# A table of minimum optical phonon frequency, bulk modulus and elastic constant C13 for crystals that contain oxygen

For 19 crystals that contain oxygen, we calculate the minimum optical phonon frequency, bulk modulus and elastic constant C13 with SevenNet-l3i5, running the calculations in SevenNet 0.13.0, and collect the results in the table below. The mean atomic mass is simple arithmetic on the formula, not an output of the calculations.

| crystal | structure | min. optical phonon at Γ (cm⁻¹) | bulk modulus (GPa) | C13 (GPa) | mean atomic mass (u) |
|---|---|---|---|---|---|
| La2AsO2 | I4/mmm | 84.05 | 54.00 | 18.7 | 76.9 |
| KBiO2 | R-3m | -75.83 | 61.41 | 30.5 | 70.0 |
| LiAg2AsO4 | I-42m | 56.48 | 63.78 | 30.3 | 45.2 |
| BaGa2Si2O8 | P-3 | 75.04 | 79.10 | 49.7 | 35.5 |
| Ca2MgZn3O6 | R3 | 100.78 | 98.40 | 79.3 | 33.0 |
| Ga2Cd4O7 | P6_3/mmc | 12.49 | 121.51 | 103.6 | 53.9 |
| Al2SnPbO6 | P-3m1 | 49.09 | 126.93 | 145.3 | 47.6 |
| ScHfTiCuO6 | R3 | 74.94 | 139.42 | 84.3 | 43.1 |
| Cu2HgSiO4 | P-3m1 | 26.73 | 146.37 | 118.8 | 52.5 |
| Ba3TiSn2O9 | P-3m1 | 90.78 | 147.33 | 82.2 | 56.1 |
| Nb2CO | R-3m | 108.74 | 153.47 | 98.0 | 53.5 |
| MgCu2SiO4 | P-3m1 | 59.50 | 164.58 | 122.5 | 30.4 |
| TaNbAg2O6 | R-3 | -126.54 | 167.44 | 133.0 | 58.6 |
| KGdRu2O6 | P4/mmm | -83.72 | 177.20 | 138.6 | 49.4 |
| Sc3AlO6 | R3 | 198.98 | 177.52 | 107.8 | 25.8 |
| AlInO3 | R32 | 145.16 | 189.19 | 111.8 | 38.0 |
| Sc3Al4GaO12 | R3 | 155.54 | 192.39 | 105.7 | 25.2 |
| HfVO4 | P-42_1m | 95.62 | 208.40 | 157.8 | 48.9 |
| W2MoO9 | P-3m1 | -196.76 | 212.68 | 173.7 | 50.6 |

Crystals with a higher elastic constant C13 mostly have a higher bulk modulus as well. Compare Al2SnPbO6 with Sc3Al4GaO12. The elastic constant C13 is higher for Al2SnPbO6, 145.3 GPa against 105.7 GPa, and still the bulk modulus of Al2SnPbO6 is lower: 126.93 GPa against 192.39 GPa. No crystal here has an elastic constant C13 above that of W2MoO9, 173.7 GPa, and none falls below that of La2AsO2, 18.7 GPa.

Negative numbers in the phonon column do not describe real vibrations. They represent imaginary frequencies, which reveal that the structure is unstable in this form. Calculations like these say nothing about whether each crystal can be made, and some of the crystals are purely theoretical.